For each of 10 films that contain cobalt, the table shows the work function, density of states near the Fermi level and net spin moment per atom. These figures were computed with PBE, using GPAW. Relaxation of the structures was done earlier, using PBEsol.

```
crystal          crystal structure                    film  work function (eV)  DOS within 0.2 eV of the Fermi level (states/eV per atom)  net moment per atom (μB)
CoCu3(111)              Cu3Au type                   8.2 Å                 4.9                                                      1.042                       0.3
CoCuPt(11-20)                 P3m1                   4.0 Å                 4.8                                                      1.240                       0.8
CoCu(11-20)                   R-3m                   8.6 Å                 3.9                                                      0.974                       0.8
Co2Cu3Ru(11-20)                  –  7 Å, Ru at the surface                 4.5                                                      0.998                       0.8
CoAg(11-20)                      –  8 Å, Ag at the surface                 4.2                                                      1.029                       0.8
CoPd(11-20)                      –  8 Å, Pd at the surface                 4.6                                                      1.137                       1.1
CoRh(11-20)                   R-3m                   5.2 Å                 4.5                                                      1.370                       1.4
FeCo2Pt(001)                     –  9 Å, Fe at the surface                 4.2                                                      0.975                       1.7
FeCo3(110)                    Pmmm                   4.0 Å                 3.5                                                      1.011                       1.9
FeCo(010)                     Cmmm                  10.0 Å                 4.1                                                      0.981                       2.2
```

In most pairs of crystals, the one with the larger work function also has the higher density of states near the Fermi level. CoCu3(111) and CoRh(11-20) go against this. Although CoCu3(111) has the larger work function of the two (4.9 eV and 4.5 eV), its density of states near the Fermi level of 1.042 states/eV per atom is lower than the 1.370 states/eV per atom of CoRh(11-20). Taken as a group, the 3 crystals that contain iron have a mean density of states near the Fermi level of 0.989 states/eV per atom. The remaining crystals have a mean of 1.113 states/eV per atom. The density of states near the Fermi level is highest for CoRh(11-20), at 1.370 states/eV per atom, and lowest for CoCu(11-20), at 0.974 states/eV per atom.